Data: defect formation energy and density of states near the Fermi level of platinum vacancies

The table lists defect formation energy and density of states near the Fermi level for 12 platinum vacancies, calculated with PBE in VASP.

```
crystal     crystal structure                                                 defect  defect formation energy (eV)  DOS within 0.4 eV of the Fermi level (states/eV per atom)
PdPtSiGe               Pmc2_1                           Pt vacancy, cell of 31 atoms                           1.4                                                      0.278
BaSrPt2Sb6               Amm2             Pt vacancy (site 2 of 2), cell of 29 atoms                           0.9                                                      0.439
GaPt6Sn                P4/mmm   Pt vacancy (next to 8 Pt and 4 Sn), cell of 31 atoms                           0.8                                                      0.485
Pt2Si3               P6_3/mmc                           Pt vacancy, cell of 29 atoms                           2.4                                                      0.263
PdPt3Si2                 C222             Pt vacancy (site 2 of 3), cell of 23 atoms                           1.7                                                      0.347
PtSb                NiAs type                           Pt vacancy, cell of 31 atoms                          -0.2                                                      0.491
Al3CuPt                  P3m1                           Pt vacancy, cell of 29 atoms                           3.1                                                      0.227
PtTe                     R-3m                           Pt vacancy, cell of 27 atoms                           1.1                                                      0.498
TiPt8                  I4/mmm  Pt vacancy (next to 10 Pt and 2 Ti), cell of 26 atoms                           1.0                                                      0.815
PtIrSi2                P2_1/m                           Pt vacancy, cell of 31 atoms                           2.6                                                      0.202
Li2PtSb                 F-43m                           Pt vacancy, cell of 31 atoms                           1.5                                                      0.312
Al10CuPt4              I4/mmm             Pt vacancy (site 1 of 2), cell of 29 atoms                           3.7                                                      0.380
```

- As a tendency, defect formation energy is lower in crystals whose density of states near the Fermi level is higher.
- The Pt vacancy in Al10CuPt4 and the Pt vacancy in PdPtSiGe depart from this. The density of states near the Fermi level of the Pt vacancy in Al10CuPt4 is higher (0.380 states/eV per atom against 0.278 states/eV per atom), but its defect formation energy is higher (3.7 eV against 1.4 eV).
- Crystals that contain antimony (3 of them) average 0.7 eV in defect formation energy. The remaining crystals average 2.0 eV.
- The highest defect formation energy belongs to the Pt vacancy in Al10CuPt4, at 3.7 eV. The lowest belongs to the Pt vacancy in PtSb, at -0.2 eV.

All defects are neutral, and their energies are for atom exchange with the pure elements.